## Calculated values for crystals that contain oxygen: minimum optical phonon frequency, refractive index and volume per atom

Collected below are the minimum optical phonon frequency, refractive index and volume per atom of 17 crystals that contain oxygen, obtained from LDA calculations carried out with Quantum ESPRESSO.

```
crystal	min. optical phonon at Γ (cm⁻¹)	long-wavelength refractive index	volume per atom (Å³)
GeO2 (rutile)	148.8	2.073	9.2
LiNbO2 (P6_3/mmc)	74.1	2.920	9.1
SnO2 (P3_221)	105.1	2.087	14.7
SiO2 (P3_221)	128.6	1.595	12.1
BaSnO3 (cubic perovskite)	131.6	2.198	13.7
ZrHfO4 (Pmmn)	53.4	2.309	10.7
MgSiO3 (R-3)	292.4	1.783	8.6
CO2 (Fd-3m)	-409.7	1.692	10.3
BaO2 (I4/mmm)	183.4	1.926	15.7
BeO (P4_2/mnm)	180.8	1.736	6.9
LiAlO2 (R-3m)	264.0	1.761	7.8
SnO2 (Fd-3m)	-126.0	1.633	28.2
LiNbO3 (R3c)	152.3	2.363	10.2
Li2HfO3 (C2/m)	233.1	1.936	10.2
SnPbO3 (P4mm)	-64.2	2.419	13.4
MgSnO3 (R-3)	158.2	1.967	11.0
ZrSnO4 (Cmmm)	111.2	2.164	12.2
```

Of the crystals listed, LiNbO2 has the highest refractive index, at 2.920, and SiO2 the lowest, at 1.595. No clear relation between refractive index and minimum optical phonon frequency emerges from this table. Volumes from LDA tend to be slightly smaller than measured ones, which makes the densities slightly too high. When a phonon frequency in the table is negative, it stands for an imaginary frequency. The structure in question is then not stable in this form.